For 9 films with (010) faces, surface energy, work function and density of states near the Fermi level as calculated with PBEsol using SIESTA 5.4.2.

```json
[
  {"crystal": "FeB4(010)", "crystal structure": "Pnnm", "film": "5.3 Å", "surface energy (J/m²)": 4.271, "work function (eV)": 5.9, "DOS within 0.2 eV of the Fermi level (states/eV per atom)": 0.43},
  {"crystal": "Cu2GeSe3(010)", "crystal structure": "Imm2", "film": "11.7 Å", "surface energy (J/m²)": 0.400, "work function (eV)": 4.9, "DOS within 0.2 eV of the Fermi level (states/eV per atom)": 0.14},
  {"crystal": "NiPtGe2(010)", "crystal structure": "P2_1/m", "film": "3.6 Å", "surface energy (J/m²)": 1.368, "work function (eV)": 4.9, "DOS within 0.2 eV of the Fermi level (states/eV per atom)": 0.51},
  {"crystal": "AuSe(010)", "crystal structure": "C2/m", "film": "7.5 Å", "surface energy (J/m²)": 0.947, "work function (eV)": 4.8, "DOS within 0.2 eV of the Fermi level (states/eV per atom)": 0.31},
  {"crystal": "VMo2Si5Ge(010)", "crystal structure": "Cm", "film": "4.5 Å", "surface energy (J/m²)": 2.281, "work function (eV)": 4.5, "DOS within 0.2 eV of the Fermi level (states/eV per atom)": 0.65},
  {"crystal": "Ta3CN2(010)", "crystal structure": "Amm2", "film": "9.2 Å", "surface energy (J/m²)": 3.616, "work function (eV)": 4.3, "DOS within 0.2 eV of the Fermi level (states/eV per atom)": 0.50},
  {"crystal": "Sc3CoC4(010)", "crystal structure": "Immm", "film": "10.7 Å", "surface energy (J/m²)": 2.862, "work function (eV)": 3.6, "DOS within 0.2 eV of the Fermi level (states/eV per atom)": 0.51},
  {"crystal": "Li2CuO2(010)", "crystal structure": "Immm", "film": "5.5 Å", "surface energy (J/m²)": 0.855, "work function (eV)": 3.4, "DOS within 0.2 eV of the Fermi level (states/eV per atom)": 0.66},
  {"crystal": "Ca2Cu(010)", "crystal structure": "Pnma", "film": "6.2 Å", "surface energy (J/m²)": 0.893, "work function (eV)": 2.2, "DOS within 0.2 eV of the Fermi level (states/eV per atom)": 0.60}
]
```

Where work function is larger, density of states near the Fermi level is mostly lower. For VMo2Si5Ge(010) the work function is larger than for Sc3CoC4(010) (4.5 eV, 3.6 eV), but the density of states near the Fermi level is higher (0.65 states/eV per atom, 0.51 states/eV per atom). The highest density of states near the Fermi level belongs to Li2CuO2(010) at 0.66 states/eV per atom, the lowest density of states near the Fermi level to Cu2GeSe3(010) at 0.14 states/eV per atom.